Crystals that contain tin and their density, Poisson's ratio, bulk modulus and mean nearest-neighbour distance

The following table contains calculated values: the density, Poisson's ratio, bulk modulus and mean nearest-neighbour distance of 6 crystals that contain tin, obtained with PW91 in GPAW.

| crystal | structure | density (g/cm³) | Poisson's ratio | bulk modulus (GPa) | mean nearest-neighbour distance (Å) |
|---|---|---|---|---|---|
| SnS | rock salt | 5.049 | 0.2606 | 55.8 | 2.916 |
| CaSnO3 | cubic perovskite | 5.170 | 0.2646 | 151.7 | 2.193 |
| SnSe | rock salt | 5.933 | 0.2506 | 50.5 | 3.024 |
| BaCaSn2O6 | Fm-3m | 6.101 | 0.2440 | 144.7 | 2.226 |
| SnTe | rock salt | 6.259 | 0.2268 | 41.4 | 3.197 |
| BaSnO3 | cubic perovskite | 6.969 | 0.2284 | 137.5 | 2.257 |

The highest Poisson's ratio is found for CaSnO3 and the lowest for SnTe. As the density increases, the Poisson's ratio mostly decreases. CaSnO3 and SnS form an exception: with density values of 5.170 g/cm³ and 5.049 g/cm³, the Poisson's ratio of CaSnO3 (0.2646) is higher than that of SnS (0.2606). It is usual for PW91 to give slightly larger volumes than are measured, and correspondingly slightly lower densities.